On the mean nearest-neighbour distance and density of states near the Fermi level of crystals with the antifluorite structure

In this table you will find 9 crystals with the antifluorite structure. I computed their mean nearest-neighbour distance and density of states near the Fermi level with HSE06, running VASP. One column differs from the others: the mean atomic mass is given by the formula, not by the calculations.

```
crystal  mean nearest-neighbour distance (Å)  mean atomic mass (u)  DOS within 0.2 eV of the Fermi level (states/eV per atom)
Al2Pt                                 2.5561                  83.0                                                       0.33
Al2Ru                                 2.5124                  51.7                                                       0.33
Al2Ir                                 2.5331                  82.1                                                       0.36
Pt2Si                                 2.4610                 139.4                                                       0.46
Pd2Si                                 2.4577                  80.3                                                       0.48
Be2Ge                                 2.3193                  30.2                                                       0.05
Al2Co                                 2.4194                  37.6                                                       0.47
Ni2Si                                 2.2716                  48.5                                                       0.49
Cu2Ge                                 2.4594                  66.6                                                       0.31
```

On the whole, crystals with a higher mean atomic mass also have a larger mean nearest-neighbour distance, though the rule is not strict. Compare Pt2Si and Al2Ir. The mean atomic mass is 139.4 u for Pt2Si and 82.1 u for Al2Ir, the mean nearest-neighbour distance 2.4610 Å and 2.5331 Å. Here the crystal with the higher mean atomic mass has the smaller mean nearest-neighbour distance, contrary to the trend. Likewise, Pd2Si has a higher mean atomic mass than Al2Ru, at 80.3 u compared with 51.7 u, while its mean nearest-neighbour distance, 2.4577 Å, is smaller than that of Al2Ru, which is 2.5124 Å. Going down the group in the series Ni2Si 2.2716 Å, Pd2Si 2.4577 Å, Pt2Si 2.4610 Å, the mean nearest-neighbour distance rises at every step. The mean nearest-neighbour distance ranges from 2.2716 Å for Ni2Si up to 2.5561 Å for Al2Pt.